Table of band gap and maximum atomic spin moment for crystals that contain manganese

Using GPAW 26.7.0 with SCAN, we calculated the band gap and maximum atomic spin moment of 6 crystals that contain manganese. Here are the numbers. We took structures that had already been relaxed with r2SCAN.

\begin{tabular}{lrrr}
\hline
crystal & structure & band gap (eV) & max. spin moment of an atom (μB) \\
\hline
MnAl2 & P4/mmm & 0.00 & 2.181 \\
MnGa2 & P4/mmm & 0.00 & 2.260 \\
MnIn2 & P4/mmm & 0.00 & 3.522 \\
V2Mn2O7 & C2/m & 0.35 & 4.262 \\
MnBeSe2 & P-4m2 & 1.10 & 4.308 \\
MnSe & zinc blende & 0.57 & 4.395 \\
\hline
\end{tabular}

On the whole, the maximum atomic spin moment goes up with the band gap: where the band gap is larger, the maximum atomic spin moment is mostly larger too. One exception is MnBeSe2 compared with MnSe: MnBeSe2 has the larger band gap of the two (1.10 eV against 0.57 eV), yet its maximum atomic spin moment is smaller (4.308 μB against 4.395 μB). Looking at the maximum atomic spin moment, MnSe comes out on top with 4.395 μB, and MnAl2 comes last with 2.181 μB.